### Table of crystals of space group Fm-3m with band gaps

We calculated the band gaps of 12 crystals of space group Fm-3m. The method was AM05. The calculations ran in Elk 10.4.9. Structure relaxation was done separately, with PBEsol. Unlike the other values, the mean atomic mass is fixed by the formula.

```
crystal     mean atomic mass (u)  band gap (eV)
Li6Br3N                       30            2.3
Ca2TiPbO6                     43            2.2
K2TaNbO6                      45            1.8
V3Cr                          51            0.0
VCr3                          52            0.0
Sr2TiPbO6                     53            1.9
Ba2TiPbO6                     63            1.5
Cs2AgAsCl6                    66            1.1
Cs2AgSbCl6                    71            1.2
In6Br3N                       94            0.0
TiTaRh6                      106            0.0
Cs2SnI6                      127            0.0
```

Crystals with a larger band gap mostly have a lower mean atomic mass. An exception is Cs2AgSbCl6. Its band gap of 1.2 eV is larger than the 0.0 eV of V3Cr. Its mean atomic mass of 71 u is higher than the 51 u of V3Cr. Averaged over the 4 crystals that contain oxygen, the band gap is 1.9 eV. Averaged over the others, it is 0.6 eV. In Ca2TiPbO6 2.2 eV, Sr2TiPbO6 1.9 eV, Ba2TiPbO6 1.5 eV, one element moves down its group. The band gap decreases every time.

Not every crystal here has been made. These calculations cannot tell which ones can be. Some are known only from calculations.